## Minimum direct gap and lattice parameter b for a set of crystals of space group Immm

This table holds 13 crystals of space group Immm. The minimum direct gap and lattice parameter b shown for each were calculated with WC in SIESTA 5.4.2.

```
crystal	minimum direct gap (eV)	b (Å)
GeSn3O8	0.3	6.682
ZrTiGe2O8	1.2	6.487
ZrHf2TiO8	2.6	6.741
Pb3TeSe2	0.3	6.277
Sc2GaN3	1.7	4.471
GaIn2N3	0.2	4.578
Na3BrCl2	4.5	5.763
Ti3GeO8	1.2	6.445
K3BrCl2	4.8	6.398
Hf3GeO8	2.0	6.700
ZrTiSi2O8	1.2	6.290
LiC	3.1	4.840
KNa2Cl3	5.0	5.940
```

In this table, lattice parameter b and minimum direct gap are not related in any clear way. If I take only the 3 crystals that contain chlorine, the mean minimum direct gap is 4.8 eV. Without them it is 1.4 eV.